## Results for films that contain oxygen: band gap, ionisation energy and electron affinity

Calculations with r2SCAN in VASP 6.6.1 yield the band gap, ionisation energy and electron affinity for 7 films that contain oxygen. These values make up the table. The crystal structures had been relaxed beforehand with a different method, PBEsol.

| crystal | crystal structure | film | band gap (eV) | ionisation energy (eV) | electron affinity (eV) |
|---|---|---|---|---|---|
| NaHO(010) | P2_1/m | 8.4 Å | 3.31 | 4.443 | 1.135 |
| CdO(11-20) | wurtzite | 5.4 Å | 1.18 | 5.952 | 4.773 |
| ZrSiO4(110) | F-43m | 8.8 Å | 1.46 | 6.048 | 4.589 |
| AgIO4(100) | I-42m | 13.0 Å | 0.39 | 6.859 | 6.474 |
| HfO2(001) | P2_1/c | 10.3 Å | 4.27 | 7.414 | 3.145 |
| SnO2(100) | rutile | 9.5 Å | 2.15 | 8.461 | 6.308 |
| WO3(100) | P4/ncc | 13.2 Å | 1.36 | 8.992 | 7.633 |

At 4.27 eV, the band gap of HfO2(001) is the largest in the table. At the other end stands AgIO4(100), with 0.39 eV. Crystals with a larger electron affinity tend to have a smaller band gap. HfO2(001) and NaHO(010) form an exception. The electron affinity of HfO2(001) (3.145 eV) is larger than that of NaHO(010) (1.135 eV). Even so, the band gap of HfO2(001) (4.27 eV) is larger than that of NaHO(010) (3.31 eV).